## Results for sheets that contain indium: band gap and electron affinity

Listed below are 9 sheets that contain indium together with their band gap and electron affinity. These quantities were computed with PBE+D3(BJ), and the calculations were run in VASP 6.6.1.

```
crystal	form	band gap (eV)	electron affinity (eV)
ScInS3	single layer	0.7	5.771
LiInI2Br2	single layer	1.7	4.956
InS	turned 180°, S over In	1.4	4.700
InAgCl4	2 layers	1.9	4.648
InSe	parallel, Se over a hollow	1.0	4.599
InBr3	single layer	2.9	4.336
Ga2In2TeS3	single layer	1.2	4.261
Ga5In3Se8	single layer	1.7	4.081
InTe	parallel, Te over Te	1.2	3.985
```

The electron affinity ranges from 3.985 eV for InTe to 5.771 eV for ScInS3. The values given here reveal no systematic dependence of the band gap on the electron affinity. Although the electron affinity of InAgCl4 (4.648 eV) is close to that of InSe (4.599 eV), the two crystals differ markedly in band gap: 1.9 eV against 1.0 eV.